The following 8 crystals of space group P-3m1 were calculated with LDA. The program was PySCF. The table shows their band gaps. The crystal structures had been relaxed beforehand with PBE+D3(BJ). Unlike the other columns, the mean atomic mass requires no calculation. The formula determines it.

```
crystal    mean atomic mass (u)  band gap (eV)
Bi2SeS2                  112.21            0.0
WMoS4                     68.01            0.6
GeSnSe4                   84.54            0.0
Sn3Te2Se4                103.02            0.0
ZnCd2Cl6                  55.88            3.2
Nb3Cl8                    51.12            0.0
ZnCd2Br6                  85.51            2.5
ZnCd2I6                  116.84            1.6
```

Knowing the mean atomic mass of a crystal in this table does not tell us much about its band gap. A similar mean atomic mass does not imply a similar band gap. For GeSnSe4 the values are 84.54 u and 0.0 eV. For ZnCd2Br6 they are 85.51 u and 2.5 eV.